For 11 crystals that contain tin, the band gap and longitudinal speed of sound were computed with r2SCAN, using the unnamed code. The results are given in the table.

```
crystal           band gap (eV)  longitudinal speed of sound (km/s)
ZnSnAsP (Cc)              0.759                                 4.9
Ge2SnO6 (C2)              3.340                                 3.4
Ge7Sn (Pmn2_1)            0.000                                 4.8
SnSe (rock salt)          0.000                                 4.0
Sn4TeSeS6 (R3m)           0.578                                 4.0
Si3Sn (P3m1)              0.221                                 6.4
Sn2AsP (P4/mmm)           0.000                                 4.5
Si6Ge2Sn3C (P3)           0.183                                 6.0
GeSn2Te4 (C2/m)           0.000                                 3.1
SiGeSnO6 (P1)             3.718                                 3.8
SiGe3Sn2 (Imm2)           0.159                                 4.8
```

For this set of crystals, the band gap does not follow the longitudinal speed of sound in any obvious way. Si3Sn has the highest longitudinal speed of sound in the table (6.4 km/s), and GeSn2Te4 the lowest (3.1 km/s). Averaged over the 4 crystals that contain silicon, the longitudinal speed of sound is 5.2 km/s. For the remaining crystals the mean is 4.1 km/s.

A word of caution: calculations like these cannot show whether all of these crystals can be made, and a few of them exist only on paper.